We calculated the density of states near the Fermi level and distance to the site's neighbours of 6 point defects in crystals that contain selenium with r2SCAN+rVV10, using the unnamed code. The results are listed below.

```
crystal,crystal structure,defect,DOS within 0.4 eV of the Fermi level (states/eV per atom),mean distance to neighbours (Å)
PtSe2,CdI2 type,"Hf-doped, cell of 27 atoms",0.1,2.66
NbWSe4,P-6m2,6.25% P,0.4,2.41
TaW3Se4S4,P3m1,"Sb-doped, cell of 36 atoms",0.3,2.71
Rh3Se8,R-3,"Ga-doped, cell of 33 atoms",0.4,2.59
Ti4Te3Se3S2,P3m1,25% Sb,0.5,2.73
NbW3Se8,P-6m2,"S-doped, cell of 36 atoms",0.2,2.42
```

Knowing the distance to the site's neighbours of a crystal in this table tells little about its density of states near the Fermi level. NbWSe4 with 6.25% P and S-doped NbW3Se8 have nearly the same distance to the site's neighbours, 2.41 Å and 2.42 Å, but clearly different densities of states near the Fermi level: 0.4 states/eV per atom and 0.2 states/eV per atom.